### Change in volume per atom, distance to the site's neighbours and maximum gap near the Fermi level of hafnium-doped crystals that contain nitrogen

Below are the change in volume per atom, distance to the site's neighbours and maximum gap near the Fermi level of 9 hafnium-doped crystals that contain nitrogen. None of these values is measured: each was calculated with r2SCAN, using the unnamed code.

| crystal | crystal structure | defect | change in volume (%) | mean distance to neighbours (Å) | max. gap near the Fermi level (eV) |
|---|---|---|---|---|---|
| ScAlInN3 | P-3m1 | Hf-doped, cell of 48 atoms | 0.3 | 2.2102 | 2.029 |
| Y3Sc2InN6 | P3m1 | Hf-doped, cell of 36 atoms | -1.3 | 2.2484 | 0.804 |
| LaN3O6 | R3m | Hf-doped, cell of 50 atoms | -5.7 | 2.2964 | 2.396 |
| InN | wurtzite | Hf-doped, cell of 36 atoms | 0.3 | 2.0674 | 0.283 |
| V3Bi3N8 | Pm | Hf-doped, cell of 28 atoms | 0.7 | 2.0359 | 0.871 |
| YScInN3 | P3m1 | Hf-doped, cell of 24 atoms | -1.9 | 2.2668 | 1.381 |
| YSc4InN6 | Cm | Hf-doped, cell of 24 atoms | 0.0 | 2.2386 | 1.007 |
| Si3GeSn2N8 | Pm | Hf-doped, cell of 28 atoms | 0.4 | 1.9957 | 2.558 |
| TaNO | P2_1/c | Hf-doped, cell of 24 atoms | 1.2 | 2.1642 | 2.341 |

On the whole, the change in volume per atom is smaller where the distance to the site's neighbours is larger. Compare Hf-doped TaNO with Hf-doped Si3GeSn2N8: Hf-doped TaNO has the larger distance to the site's neighbours (2.1642 Å against 1.9957 Å) but the larger change in volume per atom (1.2 % against 0.4 %). Hf-doped TaNO has the largest change in volume per atom in the table, at 1.2 %, whereas the smallest change in volume per atom belongs to Hf-doped LaN3O6, at -5.7 %.